# Calculated density, mean nearest-neighbour distance and formation energy of crystals that contain nitrogen

The density, mean nearest-neighbour distance and formation energy given here for 8 crystals that contain nitrogen are results of PET-OMat-S calculations run in UPET 0.3.1. The mean atomic mass column is derived from the formula, not from the calculations.

```
crystal    structure  mean atomic mass (u)  density (g/cm³)  mean nearest-neighbour distance (Å)  formation energy (eV/atom)
Ta3CN2            Cm                  97.1             13.7                                2.103                     -0.9073
Hf3RuN2           Cc                 110.8             13.0                                2.167                     -0.9974
HfTiTaN3        P3m1                  74.9             11.6                                2.191                     -1.5098
ZrHf2RuN4       Pmmm                  75.7             11.0                                2.215                     -1.2431
HfNb5CN5        P4mm                  60.4              8.9                                2.186                     -1.0473
TiMoN2            C2                  43.0              7.2                                2.088                     -1.0032
Sc3AlInN5       I4mm                  34.7              5.1                                2.144                     -1.2838
Sc2Ga3BN6         Cm                  32.8              4.8                                1.861                     -0.8049
```

As a tendency, the formation energy and the mean nearest-neighbour distance move in opposite directions. Compared with Sc3AlInN5, HfNb5CN5 goes against the tendency. Its formation energy is higher (-1.0473 eV/atom against -1.2838 eV/atom), but its mean nearest-neighbour distance is larger (2.186 Å against 2.144 Å). Of all entries, Sc2Ga3BN6 has the highest formation energy (-0.8049 eV/atom) and HfTiTaN3 the lowest formation energy (-1.5098 eV/atom).